**Computed volume per atom and density for crystals that contain indium**

Calculated values of the volume per atom and density are reported for 13 crystals that contain indium. VASP was used throughout, with r2SCAN as the method. The mean atomic mass in the table is not a result of the calculations but follows directly from the chemical formula.

```
crystal      structure  volume per atom (Å³)  density (g/cm³)  mean atomic mass (u)
In2AsP            R-3m                 21.87              6.4                 83.88
InFeO3             R3c                 11.47              6.3                 43.73
SrCrInO4          I4mm                 12.39              6.1                 45.49
In3AgAs2Se2      P-4m2                 28.32              5.6                 95.01
GaIn2As3          P3m1                 26.59              5.5                 87.35
In4As3P           Amm2                 27.78              5.3                 89.38
InB4As5            R3m                 16.72              5.3                 53.27
AlIn3Sb3P         Amm2                 31.23              5.1                 95.96
Ga3InAs2P2          Cm                 22.78              4.9                 66.97
KIn2MoF6         Fm-3m                 18.49              4.3                 47.87
Sr2Ca2InBi        Pmm2                 37.47              4.3                 96.53
Al2In3P5         I-4m2                 23.50              3.9                 55.33
Al3In2P4N          R3m                 20.31              3.7                 44.85
```

The largest volume per atom in the table is found for Sr2Ca2InBi (37.47 Å³), and the smallest for InFeO3 (11.47 Å³). A larger volume per atom is generally accompanied by a higher mean atomic mass, although the trend is not strict. Contrary to this tendency, Al2In3P5 has a larger volume per atom than In2AsP (23.50 Å³ against 21.87 Å³), while its mean atomic mass is lower (55.33 u against 83.88 u).

It should be kept in mind that such calculations give no indication of whether every one of these crystals can be synthesized. Some are known only on paper.